## Calculated density of states near the Fermi level, formation energy and elastic constant C33 for crystals of space group P3m1

This table collects calculated density of states near the Fermi level, formation energy and elastic constant C33 for 6 crystals of space group P3m1. The method throughout is rev-vdW-DF2, and the program is VASP 6.6.1.

```
crystal    DOS within 0.2 eV of the Fermi level (states/eV per atom)  formation energy (eV/atom)  C33 (GPa)
NbWSe2S2                                                         0.5                       -0.88      57.11
WSeS                                                             0.4                       -0.75      42.99
NbPtSe2S2                                                        0.4                       -0.69      37.31
PtTeO                                                            0.1                       -0.33     120.30
GeSeS                                                            0.2                       -0.23      30.39
HgGeSe                                                           0.1                       -0.12      19.20
```

Broadly, the elastic constant C33 moves against the formation energy: a higher formation energy mostly goes with a lower elastic constant C33. PtTeO and WSeS show an exception. The formation energy is higher for PtTeO (-0.33 eV/atom, against -0.75 eV/atom for WSeS), yet the elastic constant C33 of PtTeO is higher: 120.30 GPa against 42.99 GPa. Among these crystals the elastic constant C33 is highest for PtTeO and lowest for HgGeSe, with values of 120.30 GPa and 19.20 GPa.